For 9 bismuth-doped crystals that contain tellurium, the distance to the site's neighbours and change in volume per atom given here were obtained from r2SCAN+D3(BJ)-ATM calculations carried out with the unnamed plane-wave code.

| crystal | crystal structure | defect | mean distance to neighbours (Å) | change in volume (%) |
|---|---|---|---|---|
| Mg2ZnCd2HgTe6 | C2 | Bi-doped, cell of 36 atoms | 3.04 | 2.10 |
| TiTe2 | CdI2 type | Bi-doped, cell of 27 atoms | 3.01 | 4.19 |
| As2Te3 | R-3m | Bi-doped, cell of 35 atoms | 2.94 | -1.01 |
| Mo2Te3Se | P3m1 | Bi-doped, cell of 24 atoms | 2.82 | 0.97 |
| HgTe | zinc blende | Bi-doped, cell of 32 atoms | 2.80 | 0.22 |
| PtTeS | P-3m1 | Bi-doped, cell of 24 atoms | 2.77 | 0.73 |
| InCuTe2 | I-42d | Bi-doped, cell of 32 atoms | 2.74 | 0.35 |
| TaMoTeS3 | P3m1 | Bi-doped, cell of 24 atoms | 2.70 | 4.62 |
| InSiTe3 | P-31m | Bi-doped, cell of 30 atoms | 2.66 | -0.20 |

No consistent pattern links the change in volume per atom to the distance to the site's neighbours among the crystals listed. The distance to the site's neighbours is largest for Bi-doped Mg2ZnCd2HgTe6, at 3.04 Å, and smallest for Bi-doped InSiTe3, at 2.66 Å.